# Table of outward shift of the neighbours and maximum atomic spin moment for point defects in crystals that contain titanium

Calculations with PBE in VASP yield the outward shift of the neighbours and maximum atomic spin moment of 9 point defects in crystals that contain titanium, which the table collects.

```json
[
  {"crystal": "TiVO4", "crystal structure": "Cmmm", "defect": "Ti-on-V antisite, +1% biaxial strain in the (001) plane, cell of 24 atoms", "mean outward shift of neighbours (Å)": 0.03, "max. spin moment of an atom (μB)": 1.13},
  {"crystal": "Ti4Cr2CN", "crystal structure": "P-3m1", "defect": "C vacancy, cell of 31 atoms", "mean outward shift of neighbours (Å)": 0.07, "max. spin moment of an atom (μB)": 2.21},
  {"crystal": "HfTiO4", "crystal structure": "Pmma", "defect": "Hf vacancy, cell of 23 atoms", "mean outward shift of neighbours (Å)": -0.07, "max. spin moment of an atom (μB)": 0.39},
  {"crystal": "Sr2TiO4", "crystal structure": "Fmmm", "defect": "Sr vacancy, −2% biaxial strain in the (110) plane, cell of 34 atoms", "mean outward shift of neighbours (Å)": 0.12, "max. spin moment of an atom (μB)": 0.18},
  {"crystal": "TiZn2O4", "crystal structure": "P4_122", "defect": "Ti vacancy, cell of 27 atoms", "mean outward shift of neighbours (Å)": 0.28, "max. spin moment of an atom (μB)": 0.58},
  {"crystal": "Mg2TiSiO6", "crystal structure": "R3", "defect": "Mg vacancy (site 2 of 2), cell of 39 atoms", "mean outward shift of neighbours (Å)": 0.10, "max. spin moment of an atom (μB)": 0.17},
  {"crystal": "SrTiO3", "crystal structure": "cubic perovskite", "defect": "Sr-on-Ti antisite, cell of 35 atoms", "mean outward shift of neighbours (Å)": 0.24, "max. spin moment of an atom (μB)": 0.11},
  {"crystal": "BaTiO3", "crystal structure": "R3m", "defect": "Ba vacancy, +1.2% biaxial strain in the (0001) plane, cell of 34 atoms", "mean outward shift of neighbours (Å)": 0.05, "max. spin moment of an atom (μB)": 0.12},
  {"crystal": "TiO2", "crystal structure": "Pbcn", "defect": "Ti vacancy, cell of 23 atoms", "mean outward shift of neighbours (Å)": 0.17, "max. spin moment of an atom (μB)": 0.56}
]
```

No tendency connects the maximum atomic spin moment with the outward shift of the neighbours among these crystals. With 0.28 Å, the Ti vacancy in TiZn2O4 has the largest outward shift of the neighbours of all, while the outward shift of the neighbours of the Hf vacancy in HfTiO4, -0.07 Å, is the smallest in the table.